Ionisation energy, electron affinity and energy above the bulk of sheets that contain tellurium

The table below lists the ionisation energy, electron affinity and energy above the bulk of 14 sheets that contain tellurium, which I calculated with rev-vdW-DF2 in Quantum ESPRESSO 7.5.

```
crystal             form  ionisation energy (eV)  electron affinity (eV)  energy above the bulk (J/m²)
Bi2Te3      single layer                   5.583                     4.6                          0.35
ScSiTe3     single layer                   5.469                     4.9                          0.29
TiTe2       single layer                   5.458                     5.3                          0.40
Bi3SbTe6    single layer                   5.433                     4.5                          0.35
PbPTe3      single layer                   5.313                     4.3                          0.25
InSiTe3         2 layers                   5.307                     4.8                          0.30
CdPTe3      single layer                   5.293                     4.6                          0.29
PbSb2Te4    single layer                   5.279                     4.5                          0.36
ZnBi2Te4    single layer                   5.205                     4.7                          0.35
AlTe            2 layers                   5.154                     3.4                          0.26
Sb4Te3Se3       2 layers                   5.151                     4.8                          0.34
GeSnBi4Te8      2 layers                   5.076                     4.5                          0.32
MoTe2       single layer                   5.055                     3.9                          0.36
W2Te3S      single layer                   4.941                     3.8                          0.32
```

No crystal in the table exceeds TiTe2 in energy above the bulk (0.40 J/m²), and none falls below PbPTe3 (0.25 J/m²). Comparing electron affinity with energy above the bulk across these crystals gives no recognisable trend.